For 10 crystals that contain lanthanum, the volume per atom and formation energy were calculated with PBE in Quantum ESPRESSO 7.5 and are given below.

| crystal | structure | volume per atom (Å³) | formation energy (eV/atom) |
|---|---|---|---|
| BaLaBi | Imm2 | 39.4 | -0.6440 |
| LaMgGa | P-62m | 25.7 | -0.4887 |
| LaAlSi | I4_1md | 22.9 | -0.6871 |
| La4SeSO4 | C2/m | 20.5 | -3.1293 |
| La2ZnNiS6 | R-3 | 20.0 | -1.1751 |
| LaAgO2 | P-6m2 | 18.4 | -1.9597 |
| La2AlBiO6 | P4/mmm | 14.5 | -2.3049 |
| KLaCrO4 | I4mm | 13.3 | -2.3570 |
| LaNiBN | P4/nmm | 13.1 | -0.9413 |
| LaYAl2O6 | P4/mmm | 10.7 | -3.2141 |

Crystals with a higher formation energy tend to have a larger volume per atom as well. The trend does not hold for LaNiBN compared with La4SeSO4. With a formation energy of -0.9413 eV/atom against -3.1293 eV/atom, LaNiBN still has the smaller volume per atom, 13.1 Å³ against 20.5 Å³. BaLaBi marks the upper end of the volume per atom range with 39.4 Å³, and LaYAl2O6 the lower end with 10.7 Å³.